## Maximum zone-centre phonon frequency without LO shift, lattice parameter c, mean nearest-neighbour distance and minimum optical phonon frequency of crystals with the rutile structure that contain oxygen

We calculated maximum zone-centre phonon frequency without LO shift, lattice parameter c, mean nearest-neighbour distance and minimum optical phonon frequency for 10 crystals with the rutile structure that contain oxygen. All values come from PET-MAD-S 1.6 calculations carried out in UPET 0.3.1.

```
crystal	max. phonon at Γ, no LO shift (cm⁻¹)	c (Å)	mean nearest-neighbour distance (Å)	min. optical phonon at Γ (cm⁻¹)
SiO2	931.75	2.667	1.7590	234.19
GeO2	841.73	2.870	1.8769	169.41
Li2O	734.60	3.056	1.8910	179.42
RuO2	697.94	3.110	1.9427	170.79
IrO2	760.76	3.173	1.9561	164.00
SnO2	759.66	3.206	2.0591	116.46
ZrO2	775.15	3.256	2.1052	110.17
PbO2	637.44	3.397	2.1754	29.06
K2O	276.77	4.233	2.6472	-49.50
Rb2O	258.94	4.414	2.7950	-38.78
```

Among these crystals, Rb2O has the largest mean nearest-neighbour distance, 2.7950 Å, and SiO2 has the smallest, 1.7590 Å. There is no exception here: the ordering by lattice parameter c and the ordering by mean nearest-neighbour distance coincide entirely. A steady increase in mean nearest-neighbour distance appears in the series SiO2 1.7590 Å, GeO2 1.8769 Å, SnO2 2.0591 Å, PbO2 2.1754 Å, in which only one element changes, each time to the next member of its group. In the table of phonon frequencies below, a negative value stands for an imaginary frequency, which means that the structure is not stable in this form.